### Point defects in crystals that contain gallium: change in volume per atom and distance to the site's neighbours

The change in volume per atom and distance to the site's neighbours below were calculated for 16 point defects in crystals that contain gallium with r2SCAN+D3(BJ), using the unnamed plane-wave code.

```
crystal	crystal structure	defect	change in volume (%)	mean distance to neighbours (Å)
GaIn3Te2Se2	P3m1	16.7% Si	-2.283	2.565
GaInCuAgSe4	I-4	Zn-doped, cell of 32 atoms	-1.719	2.459
Sc5GaN6	P-3m1	Ti-doped, cell of 48 atoms	-0.983	2.154
GaIn3TeSe3	P3m1	8.33% Si	-0.698	2.421
LaGaSe2O	Pca2_1	Zn-doped, cell of 40 atoms	-0.579	2.434
Ga2S3	P6_1	Al-doped, cell of 30 atoms	-0.059	2.261
Ga2Tl2TeSe3	R3m	8.33% Sb	0.023	2.616
GaInF6	R-3	Cd-doped, cell of 32 atoms	0.152	2.143
GaB5As6	Cm	Se-doped, cell of 36 atoms	0.365	2.136
Al2GaTe3	C2/m	Cd-doped, cell of 36 atoms	0.432	2.803
GaBiTeO6	P312	Ge-doped, cell of 54 atoms	0.704	1.901
ScGaCu2O4	P-3m1	Zn-doped, cell of 32 atoms	0.822	2.112
AlGaO3	R-3	12.5% Zn	1.230	2.026
GaAs	zinc blende	Te-doped, cell of 54 atoms	2.208	2.756
AlGa3O6	R3	Sn-doped, cell of 40 atoms	2.914	2.130
ScAlGa2In2N6	Cm	Se-doped, cell of 36 atoms	3.884	2.537
```

No clear trend connects distance to the site's neighbours with change in volume per atom in this table. Similar distance to the site's neighbours does not mean similar change in volume per atom: Cd-doped GaInF6 and Sn-doped AlGa3O6 have 2.143 Å and 2.130 Å, but 0.152 % and 2.914 %.